Crystals of two elements and their volume per atom and minimum direct gap

We have now calculated the volume per atom and minimum direct gap for 13 crystals of two elements, using rev-vdW-DF2 in VASP 6.6.1, and the results are collected in the table. The mean atomic mass needs no calculation, since the formula fixes it.

| crystal | structure | volume per atom (Å³) | minimum direct gap (eV) | mean atomic mass (u) |
|---|---|---|---|---|
| AuBr3 | P2_1/c | 30.30 | 0.717 | 109.2 |
| InBr | CsCl type | 30.73 | 0.961 | 97.4 |
| InSe | C2/m | 26.70 | 1.018 | 96.9 |
| AuBr | P4_2/ncm | 27.53 | 1.376 | 138.4 |
| ZrS2 | R-3m | 23.02 | 1.489 | 51.8 |
| GeH2 | P4_32_12 | 12.75 | 1.511 | 24.9 |
| As2S3 | P2_1/c | 22.67 | 1.786 | 49.2 |
| WS2 | R3m | 17.91 | 1.882 | 82.7 |
| AlSe | P6_3mc | 25.10 | 1.911 | 53.0 |
| GeI2 | R-3m | 35.92 | 1.929 | 108.8 |
| TeBr4 | I4_1/amd | 33.85 | 2.255 | 89.4 |
| HCl | Cmc2_1 | 18.35 | 5.630 | 18.2 |
| CaF2 | Pnma | 12.33 | 7.762 | 26.0 |

- Where the mean atomic mass is higher, the volume per atom is usually larger too.
- The trend does not hold for AuBr compared with TeBr4. With 138.4 u against 89.4 u, AuBr has the higher mean atomic mass, but its volume per atom of 27.53 Å³ is smaller than that of TeBr4, which is 33.85 Å³.
- The same happens with WS2 and ZrS2. At 82.7 u, WS2 has the higher mean atomic mass (51.8 u for ZrS2), and still its volume per atom of 17.91 Å³ is smaller than the 23.02 Å³ found for ZrS2.
- None of the other crystals reaches the volume per atom of GeI2, which is 35.92 Å³, and none goes below that of CaF2, which is 12.33 Å³.
- Splitting the table, we find a mean volume per atom of 30.60 Å³ for the 4 crystals that contain bromine and 21.64 Å³ for the others.